For 12 crystals of space group Cm, the table gives the effective hole mass, band gap, volume per atom and formation energy as calculated with LDA in VASP. Measured band gaps are usually larger than those obtained with LDA.

```
crystal	hole mass (mₑ)	band gap (eV)	volume per atom (Å³)	formation energy (eV/atom)
AlGa5AsP5	0.2	0.51	20.27	-0.27
AlGa6InAs6P2	0.1	0.58	22.17	-0.33
YSc3InN5	0.6	0.61	11.83	-1.77
AlIn2As2P	0.1	0.66	24.77	-0.30
GaIn2P3	0.1	0.72	23.00	-0.26
Cs2Zn2Sb2SeS5	0.8	0.76	26.46	-0.81
AlInSbP	0.2	0.80	26.40	-0.22
ScAlN2	0.5	1.17	11.22	-1.83
Al3In3SbP5	0.3	1.22	23.66	-0.33
Al2Ga3As2P3	0.2	1.31	20.75	-0.43
YGaInN3	1.7	1.79	14.28	-0.89
Al2Ga3InN6	0.6	2.02	11.42	-0.98
```

Where the formation energy is higher, the volume per atom is mostly larger too. An exception is AlGa5AsP5: its formation energy is higher than that of Cs2Zn2Sb2SeS5 (-0.27 eV/atom against -0.81 eV/atom), yet its volume per atom is smaller (20.27 Å³ against 26.46 Å³). No crystal in the table exceeds the volume per atom of Cs2Zn2Sb2SeS5 (26.46 Å³), and none falls below that of ScAlN2 (11.22 Å³).